The table lists the volume per atom and effective hole mass of 9 crystals of 5 elements, calculated with PBEsol in the unnamed code.

| crystal | volume per atom (Å³) | hole mass (mₑ) |
|---|---|---|
| Ca2LiMg2B3N6 (Fmmm) | 11.18 | 0.8 |
| Ti3Ag2P6TeO24 (R3) | 13.19 | 3.3 |
| LiAsP3HO10 (C2) | 16.54 | 1.2 |
| Al2Ga3InAs4N2 (Cm) | 18.74 | 0.5 |
| AlGa4SbAsP3 (Cm) | 22.16 | 0.3 |
| CuAg2Se3C3N3 (Cm) | 22.52 | 0.5 |
| Al3Ga2InAs4P2 (P1) | 22.68 | 0.2 |
| Ga2CuAgTe2S2 (C2) | 23.60 | 0.1 |
| AlAgSiTe2Se2 (C2) | 26.75 | 0.3 |

A larger volume per atom is, for the most part, accompanied by a smaller effective hole mass. The tendency does not hold for AlAgSiTe2Se2 and Al3Ga2InAs4P2. Although AlAgSiTe2Se2 has a larger volume per atom (26.75 Å³, compared with 22.68 Å³), its effective hole mass is larger: 0.3 mₑ against 0.2 mₑ. The largest volume per atom in the table belongs to AlAgSiTe2Se2, the smallest volume per atom to Ca2LiMg2B3N6.